Here you find 9 crystals that contain lithium with their band gap and mean nearest-neighbour distance, each calculated with PBEsol in GPAW 26.7.0.

| crystal | band gap (eV) | mean nearest-neighbour distance (Å) |
|---|---|---|
| Na5LiSb2 (P4/mmm) | 0.598 | 3.1773 |
| Li6BiSb (P4/mmm) | 0.406 | 2.8453 |
| LiSc2Ir (Heusler) | 0.000 | 2.8013 |
| Li4Au2SnPb (R3m) | 0.000 | 2.7829 |
| LiSn2As2 (R-3m) | 0.000 | 2.7122 |
| KLiNb2Se4 (P-3m1) | 0.644 | 2.6814 |
| LiGaTeS (R3m) | 1.394 | 2.3704 |
| NaLiBi2O6 (R3) | 0.711 | 2.1103 |
| Li4RhH4 (I4/m) | 0.000 | 1.8110 |

Compare LiSn2As2 with KLiNb2Se4. Their mean nearest-neighbour distances almost match, at 2.7122 Å and 2.6814 Å, while their band gaps differ clearly, at 0.000 eV and 0.644 eV. In this table the band gap does not follow the mean nearest-neighbour distance in any clear way.